This section treats 9 films that contain platinum. The table gives their surface energy and mean nearest-neighbour distance, each computed with PET-OMat-S in UPET.

```
crystal,crystal structure,film,surface energy (J/m²),mean nearest-neighbour distance (Å)
Co2PtSi6(001),Immm,5.8 Å,1.6,2.301
Al4Ni3Pt(100),Cmmm,8.7 Å,2.0,2.486
LaNiPtSi2(100),I4mm,6.3 Å,1.2,2.492
PdPtGe2(010),P2_1/m,7.3 Å,1.0,2.493
CrPtTe2(11-20),P-3m1,6.2 Å,0.4,2.685
Pt2Rh(0001),CdI2 type,20.4 Å,1.3,2.736
PdPtSn8(100),C222,6.5 Å,0.4,2.773
YCdPt(110),I4mm,7.8 Å,0.8,2.880
Au5Pt(100),C2/m,14.2 Å,0.8,2.885
```

A higher surface energy tends to go with a smaller mean nearest-neighbour distance in this table. One exception concerns Pt2Rh(0001) and PdPtGe2(010): Pt2Rh(0001) has the higher surface energy, 1.3 J/m² compared with 1.0 J/m², but its mean nearest-neighbour distance, 2.736 Å, is larger than the 2.493 Å of PdPtGe2(010).